Elastic constant C12, elastic constant C11 and Young's modulus of crystals of four elements

The table below lists the elastic constant C12, elastic constant C11 and Young's modulus of 14 crystals of four elements. All values were calculated with PET-OMAD-S using UPET 0.3.1.

```
crystal      structure  C12 (GPa)  C11 (GPa)  Young's modulus (GPa)
Cs2SnPbCl6      P4/mmm       27.9       37.2                  26.40
K2Ca2SbAs         P4mm        4.6       39.6                  25.76
BaSrHgSb2         P3m1       32.2       59.3                  39.59
Sr2CuWSe6        Fm-3m       62.5       69.7                   8.27
Ga3BiSbP          P3m1       35.1       85.6                  62.84
AlGa2InAs4       I-42m       47.0       88.3                  81.51
Zn3Cd3TeS5        P3m1       48.5       88.7                  52.60
Mg2HgAsP          P3m1       57.9       95.8                  59.09
Sc2Zn2P2C        P-6m2       82.9      156.7                 121.72
Ga2InSbN2         P3m1       83.5      189.3                  53.61
Li2TaNbO6          R-3       49.1      250.5                 221.69
TaVMoP3            P-6      112.3      282.1                 302.27
Ti3Nb3Al2C4       P3m1       86.7      316.6                 285.54
Nb4PC2S          P-6m2      117.1      325.4                 282.01
```

The Young's modulus of TaVMoP3, 302.27 GPa, is the highest in the table, while that of Sr2CuWSe6, 8.27 GPa, is the lowest. Crystals with a higher Young's modulus tend to have a higher elastic constant C11 as well.

We should not read too much into this tendency. For AlGa2InAs4 the Young's modulus is 81.51 GPa and for Ga2InSbN2 it is 53.61 GPa, so AlGa2InAs4 has the higher Young's modulus. Its elastic constant C11, however, is lower, at 88.3 GPa against 189.3 GPa. If we take the 3 crystals that contain niobium, their mean Young's modulus is 263.08 GPa. For the remaining crystals it is 75.79 GPa.